For 6 point defects in crystals that contain zirconium we compute the gap between filled and empty levels and maximum atomic spin moment with HSE06@PBE, using GPAW, and collect the results in the table below. The crystal structures used here come from an earlier relaxation with PBE+D3(BJ).

| crystal | crystal structure | defect | gap between filled and empty levels (eV) | max. spin moment of an atom (μB) |
|---|---|---|---|---|
| ZrSn2SeS5 | P3m1 | 2.86% As | 0.59 | 0.2 |
| ZrHfCl8 | P2 | Te-doped, cell of 30 atoms | 1.74 | 0.4 |
| ZrCl4 | P2/c | S-doped, cell of 30 atoms | 2.01 | 0.4 |
| ZrSnS4 | P3m1 | N-doped, cell of 36 atoms | 1.23 | 0.3 |
| ZrHfBr8 | P2 | Br vacancy (site 4 of 4), cell of 29 atoms | 1.10 | 0.3 |
| ZrZnI6 | R3 | I interstitial, cell of 33 atoms | 0.99 | 0.2 |

For the gap between filled and empty levels, S-doped ZrCl4 marks the upper end of the table at 2.01 eV, and ZrSn2SeS5 with 2.86% As marks the lower end at 0.59 eV. The table shows a general tendency for the maximum atomic spin moment to rise as the gap between filled and empty levels rises.